Calculated change in volume per atom, distance to the site's neighbours and substitution energy of boron-doped crystals

Below are 15 boron-doped crystals with their change in volume per atom, distance to the site's neighbours and substitution energy. Each value was computed in MACE at the MACE-MPA-0 level.

```
crystal     crystal structure                                                               defect  change in volume (%)  mean distance to neighbours (Å)  substitution energy (eV)
Al2Mo3C                P4_132                                            B-doped, cell of 24 atoms                   0.5                            2.208                      -0.3
Si4SnC                   P3m1  B-doped, −1.6% biaxial strain in the (0001) plane, cell of 24 atoms                   0.2                            2.136                      -0.6
ZrHfN2                     Pm                                            B-doped, cell of 24 atoms                   1.1                            2.309                       1.9
GaInN2                   P3m1                                            B-doped, cell of 36 atoms                  -3.4                            1.702                       1.5
Si7Ge                     R3m                                            B-doped, cell of 32 atoms                  -2.7                            2.123                       0.9
TiTa3Al2C2               P3m1                                            B-doped, cell of 32 atoms                   0.9                            2.216                       0.4
Si7C                    P-43m                                            B-doped, cell of 32 atoms                  -2.9                            1.733                       0.3
Zr2HfTiN2                Amm2                                            B-doped, cell of 24 atoms                   1.6                            2.310                       2.6
ZrSiO4                 I4_1/a                                            B-doped, cell of 60 atoms                  -0.6                            1.525                       3.5
ZrHf3Nb4N8              P-6m2                                            B-doped, cell of 32 atoms                   1.1                            2.269                       1.8
MoSi3C4                  P3m1                                            B-doped, cell of 32 atoms                   1.1                            1.936                       2.0
LiAgOs2O6                 R32                                            B-doped, cell of 40 atoms                   1.5                            2.094                       2.3
Si3Ge3N8                   C2                                            B-doped, cell of 28 atoms                  -3.0                            1.616                       2.2
TaWCN                    Pmm2                                            B-doped, cell of 32 atoms                   0.6                            2.207                       0.3
WSiC2                    P3m1                                            B-doped, cell of 36 atoms                   0.5                            1.960                       1.0
```

A larger change in volume per atom usually goes with a larger distance to the site's neighbours in this table. The trend fails for B-doped MoSi3C4 against B-doped Al2Mo3C. Change in volume per atom: 1.1 % and 0.5 %. Distance to the site's neighbours: 1.936 Å and 2.208 Å. The distance to the site's neighbours of B-doped MoSi3C4 is smaller despite the larger change in volume per atom. Group 1: the 3 crystals that contain hafnium, mean change in volume per atom 1.3 %. Group 2: all others, mean change in volume per atom -0.6 %.

The defects are neutral. Their energies are for atoms exchanged with the pure elements.